**Calculated shear modulus, elastic constant C44 and volume per atom of crystals of space group R3m**

For 8 crystals of space group R3m, the table gives the shear modulus, elastic constant C44 and volume per atom as PET-OMAD-S calculations in UPET 0.3.1 yield them. We derive the mean atomic mass from the formula rather than from the calculations.

```
crystal     shear modulus (GPa)  mean atomic mass (u)  C44 (GPa)  volume per atom (Å³)
Bi4SbAs3                   21.9                   148      25.32                  28.8
Ge2SnPb                    17.7                   118      15.45                  30.1
ZnHgAsBr                   13.1                   105       7.82                  26.8
MgZn4Te5                   19.6                    92      16.65                  29.0
Ta2Nb2C3                   63.2                    83      26.19                  12.2
GeSe                       26.4                    76      39.73                  22.0
Li4Ga2CdPd                 26.9                    48      23.37                  14.8
Mg4Si3SnN8                 69.1                    26      52.26                  11.6
```

Of all entries, Mg4Si3SnN8 shows the highest elastic constant C44 (52.26 GPa), while ZnHgAsBr shows the lowest (7.82 GPa). The shear modulus and the elastic constant C44 mostly rise together in this table. Compare Ta2Nb2C3 with GeSe: the shear modulus of Ta2Nb2C3, 63.2 GPa, exceeds that of GeSe, 26.4 GPa, yet the elastic constant C44 of Ta2Nb2C3, 26.19 GPa, is lower than the 39.73 GPa of GeSe.